Here 14 crystals that contain nitrogen are listed with formation energy, shear modulus and density. These values were calculated in the unnamed plane-wave code with PBEsol.

```
crystal             formation energy (eV/atom)  shear modulus (GPa)  density (g/cm³)
Ti4CN3 (Pmmm)                           -1.698               205.56              5.4
Zr3Ta5N8 (Amm2)                         -1.465               190.32             12.3
Zr2SiN3 (P-3m1)                         -1.222               126.86              6.7
Al5InN6 (Cm)                            -1.184               102.72              4.1
Ti3TaAl2N2 (P3m1)                       -1.171               122.91              6.5
HfMoN2 (P312)                           -1.070               191.04             11.7
TiWN (Pmn2_1)                           -0.968               154.65             11.5
B6PN5 (Cm)                              -0.847               295.01              3.4
Li5HfAs2N (P4/mmm)                      -0.782                49.90              4.8
Li5MoAs2N (P4/mmm)                      -0.502                53.51              4.1
Al2Ga3InAs2N4 (P1)                      -0.473                66.83              5.5
MgIn2SnN4 (Pm)                          -0.185                55.79              6.0
GaIn2N3 (Imm2)                          -0.158                65.68              6.7
ZnCdC2N4 (P-3m1)                         0.039                24.66              4.6
```

A higher shear modulus mostly goes with a lower formation energy. This is a tendency, not a strict rule. The tendency fails for B6PN5 and Zr2SiN3. The shear modulus is 295.01 GPa for B6PN5 and 126.86 GPa for Zr2SiN3. The formation energy is -0.847 eV/atom for B6PN5 and -1.222 eV/atom for Zr2SiN3, so that of B6PN5 is higher. Of the crystals in the table, B6PN5 has the highest shear modulus, at 295.01 GPa. The lowest shear modulus belongs to ZnCdC2N4, at 24.66 GPa.